We calculate change in volume per atom and distance to the site's neighbours for 7 platinum-doped crystals with r2SCAN+rVV10, using VASP, and list them below.

| crystal | crystal structure | defect | change in volume (%) | mean distance to neighbours (Å) |
|---|---|---|---|---|
| Au | hcp | Pt-doped, cell of 36 atoms | -0.431 | 2.888 |
| IrTe6I3 | R-3c | Pt-doped, cell of 40 atoms | -0.006 | 2.725 |
| MgNi | CsCl type | Pt-doped, cell of 32 atoms | 0.935 | 2.640 |
| WSe2 | P6_3/mmc | Pt-doped, cell of 24 atoms | 2.118 | 2.557 |
| HgSe | P3_221 | Pt-doped, cell of 24 atoms | -3.273 | 2.469 |
| CrCl3 | R-3 | Pt-doped, cell of 32 atoms | 0.440 | 2.414 |
| SnS2 | P6_3mc | Pt-doped, cell of 24 atoms | -2.090 | 2.406 |

Sorted by distance to the site's neighbours, the crystals show no clear pattern in change in volume per atom.